Crystals of three elements and their calculated volume per atom and band gap

For 7 crystals of three elements, I calculated the volume per atom and band gap with PBE+D3+SOC, using SIESTA. The values are collected below.

```json
[
  {"crystal": "CsKCl2 (P4/mmm)", "volume per atom (Å³)": 39.4, "band gap (eV)": 4.56},
  {"crystal": "HgCdTe2 (R3m)", "volume per atom (Å³)": 34.2, "band gap (eV)": 0.00},
  {"crystal": "HgCdSe2 (R3m)", "volume per atom (Å³)": 28.4, "band gap (eV)": 0.00},
  {"crystal": "Mg2PI (P3m1)", "volume per atom (Å³)": 25.5, "band gap (eV)": 1.93},
  {"crystal": "CdHgS2 (R3m)", "volume per atom (Å³)": 25.0, "band gap (eV)": 0.41},
  {"crystal": "Mg2PBr (P3m1)", "volume per atom (Å³)": 23.2, "band gap (eV)": 1.87},
  {"crystal": "Mg2PCl (P3m1)", "volume per atom (Å³)": 21.8, "band gap (eV)": 1.76}
]
```

Comparing the volume per atom with the band gap across the table, no consistent relation emerges. The volume per atom rises at every step of the series Mg2PCl 21.8 Å³, Mg2PBr 23.2 Å³, Mg2PI 25.5 Å³, in which one element descends its group. A mean volume per atom of 23.5 Å³ is found for the 3 crystals that contain phosphorus, compared with 31.8 Å³ for the remainder. The volume per atom ranges from 21.8 Å³ for Mg2PCl to 39.4 Å³ for CsKCl2.